### Table of minimum direct gaps for crystals that contain tin

For 18 crystals that contain tin we calculated minimum direct gaps with HSE06, using PySCF, and collected the results in the table. Structural relaxation was done beforehand, with PBE. The column for mean atomic mass is taken from the formula, not from the calculations.

| crystal | minimum direct gap (eV) | mean atomic mass (u) |
|---|---|---|
| SiGeSn2 (C2/m) | 0.152 | 85 |
| ZnSnAs2 (P-4m2) | 0.188 | 83 |
| SiSn (Imm2) | 0.221 | 73 |
| Ca3SnO (Pm-3m) | 0.465 | 51 |
| SnPbTeS (C2/m) | 0.500 | 121 |
| SnPb2S3 (P-3m1) | 0.525 | 105 |
| Si2Sn (P3m1) | 0.552 | 58 |
| SnPb2SeS2 (P3m1) | 0.569 | 113 |
| Si3Sn (P3m1) | 0.583 | 51 |
| SiSn (P-6m2) | 0.635 | 73 |
| SiSn (wurtzite) | 0.701 | 73 |
| SiSn (P3m1) | 0.801 | 73 |
| Si6GeSn (R3m) | 0.839 | 45 |
| Si5Sn (P3m1) | 0.952 | 43 |
| Si7Sn (P-4m2) | 0.984 | 39 |
| GeSnO4 (Cmmm) | 2.022 | 43 |
| SnC (zinc blende) | 2.368 | 65 |
| SiSnC2 (P-4m2) | 2.730 | 43 |

In most pairs, the crystal with the larger minimum direct gap has the lower mean atomic mass. The tendency does not hold for SnPb2SeS2 and SiSn (Imm2). The minimum direct gap of SnPb2SeS2 is larger, at 0.569 eV against 0.221 eV, but its mean atomic mass is higher: 113 u against 73 u. The same happens for SiSn (P-6m2) and Ca3SnO. Although SiSn (P-6m2) has the larger minimum direct gap of the two (0.635 eV for SiSn (P-6m2), 0.465 eV for Ca3SnO), its mean atomic mass is higher, with 73 u against 51 u for Ca3SnO.